# Calculated mean nearest-neighbour distance and density for crystals of four elements

Calculations with PET-OMat-S in UPET 0.3.1 gave the mean nearest-neighbour distance and density listed here. The table holds 14 crystals of four elements. Unlike the other columns, the mean atomic mass is not computed. The formula gives it. These results say nothing about whether each crystal can be made. Some of them exist only on paper.

| crystal | structure | mean nearest-neighbour distance (Å) | mean atomic mass (u) | density (g/cm³) |
|---|---|---|---|---|
| Cr2W4CN | P-3m1 | 2.27 | 108.2 | 14.1 |
| In3Ge2BiS8 | C222 | 2.62 | 68.2 | 5.0 |
| MnFe2Ni2Pt3 | Pmmm | 2.64 | 108.7 | 13.4 |
| Rb4PdPtF12 | R-3m | 2.21 | 48.4 | 4.3 |
| Mn2FeCoNi12 | I4/mmm | 2.48 | 58.1 | 8.7 |
| ZrHfWMo3 | R3m | 2.84 | 123.6 | 11.2 |
| Hf3V2CN4 | R-3m | 2.17 | 70.5 | 11.0 |
| K5NaMnCl8 | Immm | 2.84 | 37.1 | 2.0 |
| Sc3V3Tl2C2 | P-4m2 | 2.31 | 72.0 | 7.4 |
| CrAg6SiO8 | R3 | 1.85 | 53.5 | 5.8 |
| AlIn4BN6 | P3m1 | 1.97 | 48.4 | 5.9 |
| Al8CoNi5Cu2 | Cmmm | 2.50 | 43.5 | 5.9 |
| Ti3VAl6Ni2 | P2/m | 2.57 | 39.5 | 4.5 |
| Na2La2Ti3O10 | I4/mmm | 2.02 | 36.9 | 4.8 |

Knowing the mean nearest-neighbour distance of a crystal here does not help to guess its mean atomic mass. The mean nearest-neighbour distance of In3Ge2BiS8 is 2.62 Å. For MnFe2Ni2Pt3, it is 2.64 Å, nearly the same. But the mean atomic mass values are 68.2 u and 108.7 u.